Calculated density, band gap, effective hole mass and volume per atom for crystals that contain sulfur

Calculations with r2SCAN+rVV10 in VASP gave the density, band gap, effective hole mass and volume per atom for 12 crystals that contain sulfur, which are tabulated below.

```
crystal             density (g/cm³)  band gap (eV)  hole mass (mₑ)  volume per atom (Å³)
Hg3SeS2 (C2)                  8.291          1.283            1.10                24.863
CdPbSeS (R3m)                 7.319          0.980            0.54                24.427
Sn4Te3S (Cmc2_1)              6.013          0.625            0.44                30.711
GeSb2Te3S (R3m)               5.933          0.358            0.11                29.227
Sn4TeSe2S (Pm)                5.858          0.655            0.56                28.079
Sn4TeSeS2 (Pm)                5.623          0.488            0.39                27.519
YAgS2 (P-42_1m)               5.017          1.592            0.65                21.587
Ge2SeS (P2_1/c)               4.745          1.113            0.99                22.424
Ga2SeS (P-6m2)                4.502          1.632            0.39                23.095
CrCoS2Br2 (P2_1/m)            4.441          0.434            0.89                20.867
GaInS2 (P-6m2)                4.332          1.502            0.46                23.829
Ca2SO (P4/mmm)                2.824          2.720            0.77                18.846
```

The data showed a general tendency for the volume per atom to be larger where the density was higher. The tendency did not hold for Hg3SeS2 compared with GeSb2Te3S: with a higher density (8.291 g/cm³ against 5.933 g/cm³), Hg3SeS2 had a smaller volume per atom, 24.863 Å³ against 29.227 Å³. In all comparisons, density was taken as the mean atomic mass divided by the volume per atom. Multiplying this ratio, in u per Å³, by 1.6605 gave values in g/cm³. The largest volume per atom in the table was found for Sn4Te3S, at 30.711 Å³, and the smallest for Ca2SO, at 18.846 Å³. For the 4 crystals that contain tellurium, the mean volume per atom came to 28.884 Å³. For the remaining crystals it came to 22.492 Å³.